Crystals that contain indium, calculated linear thermal expansion coefficient at 300 K, elastic constant C33, Debye temperature and shear modulus

The table lists linear thermal expansion coefficient at 300 K, elastic constant C33, Debye temperature and shear modulus for 9 crystals that contain indium, calculated with PET-OMAD-S in UPET 0.3.1.

```
crystal,structure,linear thermal expansion at 300 K (×10⁻⁶/K),C33 (GPa),elastic Debye temperature (K),shear modulus (GPa)
InB2N3,P3m1,5.80,643.25,722.77,114.0
GaInN2,I-42d,4.16,201.21,462.65,72.2
Al2InP2N,P3m1,3.87,179.82,426.60,42.1
Al2InAsP2,P3m1,3.43,139.65,353.57,33.8
ZnGaInTe4,I-4,10.27,48.15,192.36,19.4
AgInTe2,R-3m,21.18,69.78,184.15,20.3
GaInCdTe4,I-4,6.88,46.01,174.09,16.7
LiIn2AgTe4,I-4,12.38,46.61,167.63,14.2
InAu2,I4/mmm,23.48,215.60,103.15,9.8
```

By and large, the crystals with the larger linear thermal expansion coefficient at 300 K are those with the lower Debye temperature. InB2N3 and Al2InAsP2 break the pattern. The linear thermal expansion coefficient at 300 K of InB2N3 is larger (5.80 ×10⁻⁶/K against 3.43 ×10⁻⁶/K), but its Debye temperature is higher (722.77 K against 353.57 K).